In this experiment 7 single layers were calculated with PBEsol+D3 in GPAW 26.7.0, and their minimum direct gap, electron affinity and ionisation energy are set out below. Before these calculations, all structures were relaxed with r2SCAN.

| crystal | minimum direct gap (eV) | electron affinity (eV) | ionisation energy (eV) |
|---|---|---|---|
| GeSnSe4 | 0.5 | 5.39 | 5.7 |
| GeSnS4 | 1.2 | 5.44 | 6.5 |
| Ga2Te3 | 0.3 | 4.48 | 4.7 |
| As2Te3 | 0.6 | 4.29 | 4.8 |
| GeSnO4 | 3.2 | 5.46 | 8.4 |
| Bi2Te3 | 1.1 | 4.32 | 5.3 |
| Sb2Te3 | 0.7 | 4.25 | 4.9 |

- GeSnO4 shows the largest minimum direct gap in the table (3.2 eV), Ga2Te3 the smallest (0.3 eV).
- The ionisation energy and the minimum direct gap broadly go together: crystals whose ionisation energy is higher mostly have a larger minimum direct gap.
- A departure from this is found for GeSnSe4 and Sb2Te3. Although the ionisation energy of GeSnSe4 is higher (5.7 eV versus 4.9 eV), its minimum direct gap is smaller (0.5 eV versus 0.7 eV).
- A mean minimum direct gap of 1.6 eV is found for the 3 crystals that contain germanium, and of 0.7 eV for the rest.